**Crystals of space group P4/mmm: calculated Fermi velocities**

For 15 crystals of space group P4/mmm I calculated the Fermi velocities with RPBE, running the calculations in SIESTA 5.4.2. The results are in the table that follows. The geometries were fixed in advance by a relaxation with PBE, and these calculations used them as they were. The column for mean atomic mass needs no calculation. It follows from the formula of each crystal.

| crystal | mean atomic mass (u) | mean Fermi velocity (×10⁵ m/s) |
|---|---|---|
| ZrCrRu2 | 86.3 | 2.50 |
| Al2CuPt | 78.1 | 7.91 |
| Al2CuIr | 77.4 | 6.61 |
| Al2CoPt | 77.0 | 6.91 |
| HfMoN2 | 75.6 | 4.83 |
| Fe2CoPd | 69.3 | 3.73 |
| Al2CuRh | 55.1 | 6.99 |
| ZrMoN2 | 53.8 | 4.78 |
| Ti2MnCo | 52.4 | 2.71 |
| Al2CoCu | 44.1 | 6.03 |
| Al2NiCu | 44.1 | 8.89 |
| TiMoN2 | 43.0 | 5.18 |
| V2PC | 36.2 | 4.04 |
| V2CN | 32.0 | 4.46 |
| V2BC | 31.2 | 3.73 |

I find the highest Fermi velocity for Al2NiCu, 8.89 ×10⁵ m/s, and the lowest for ZrCrRu2, 2.50 ×10⁵ m/s. The mean atomic mass and the Fermi velocity do not appear to be related in any clear way here. The mean Fermi velocity is 7.22 ×10⁵ m/s for the 6 crystals that contain aluminium and 4.00 ×10⁵ m/s for all other crystals here.